### Table of formation energy, minimum direct gap and mean nearest-neighbour distance for crystals that contain lanthanum

We calculated the formation energy, minimum direct gap and mean nearest-neighbour distance of 16 crystals that contain lanthanum. The method was r2SCAN, and the program was VASP.

| crystal | formation energy (eV/atom) | minimum direct gap (eV) | mean nearest-neighbour distance (Å) |
|---|---|---|---|
| LaCuTe2 (R-3m) | -0.95 | 1.5 | 3.03 |
| NaLi2LaP2 (P-3m1) | -1.11 | 1.5 | 2.69 |
| NaLaTe2 (R-3m) | -1.68 | 2.5 | 3.25 |
| LaSc3N4 (P-43m) | -1.70 | 2.5 | 2.17 |
| LaLuS3 (C2/m) | -2.30 | 2.5 | 2.71 |
| La2ScBiO6 (Fm-3m) | -2.71 | 0.4 | 2.24 |
| La2ScInO6 (Fm-3m) | -3.12 | 3.3 | 2.20 |
| CsLaNb2O7 (P4/mmm) | -3.16 | 2.3 | 2.11 |
| LaHfNO2 (I2_12_12_1) | -3.21 | 3.1 | 2.17 |
| LaMgScO4 (Aem2) | -3.41 | 4.0 | 2.02 |
| LaLuAl2O6 (Fm-3m) | -3.56 | 3.8 | 2.02 |
| NaLaHf2O6 (Amm2) | -3.60 | 4.5 | 2.14 |
| CaLa2TiO6 (R-3) | -3.61 | 3.8 | 2.08 |
| KLaHf2O6 (I-42m) | -3.63 | 4.6 | 2.18 |
| La2Ti2O7 (Fd-3m) | -3.64 | 3.3 | 2.06 |
| La3ScO6 (Cm) | -3.72 | 4.1 | 2.21 |

Of all crystals here, LaCuTe2 has the highest formation energy. Its value is -0.95 eV/atom. The lowest formation energy belongs to La3ScO6, with -3.72 eV/atom. The table shows a trend. When the formation energy is higher, the minimum direct gap is mostly smaller. Among the departures from this tendency is LaMgScO4. Its formation energy of -3.41 eV/atom exceeds the -3.64 eV/atom of La2Ti2O7, whereas its minimum direct gap (4.0 eV) is larger than the 3.3 eV found for La2Ti2O7. The mean formation energy is -3.40 eV/atom for the 11 crystals that contain oxygen, and -1.55 eV/atom for the rest.

These calculations do not show whether all of these crystals can be made. Some of them exist only on paper.